# Crystals that contain aluminium: minimum direct gaps

Calculations with PBEsol+D3(BJ) in GPAW 26.7.0 give the minimum direct gaps shown here. The set holds 7 crystals that contain aluminium. Each crystal structure was first relaxed with PBE, then used in these calculations. The calculations do not give the mean atomic mass. It follows directly from the formula.

```
crystal         structure  minimum direct gap (eV)  mean atomic mass (u)
AlN           zinc blende                    3.938                    20
GaAlN2                 Cm                    2.781                    31
AlGa2BN4               Pm                    2.768                    29
MgAl4SnO8           F-43m                    2.112                    27
AlGa3As2P2           Amm2                    1.005                    56
Al3SbAs2               Cm                    0.584                    59
Al2In2SbAs2P           C2                    0.481                    73
```

As a rule, a higher mean atomic mass goes with a smaller minimum direct gap. Some crystals may not follow it. Take GaAlN2 and MgAl4SnO8. GaAlN2 has the higher mean atomic mass, 31 u against 27 u. But its minimum direct gap is larger, 2.781 eV against 2.112 eV. AlN has the largest minimum direct gap in the table, at 3.938 eV. Al2In2SbAs2P has the smallest minimum direct gap, at 0.481 eV.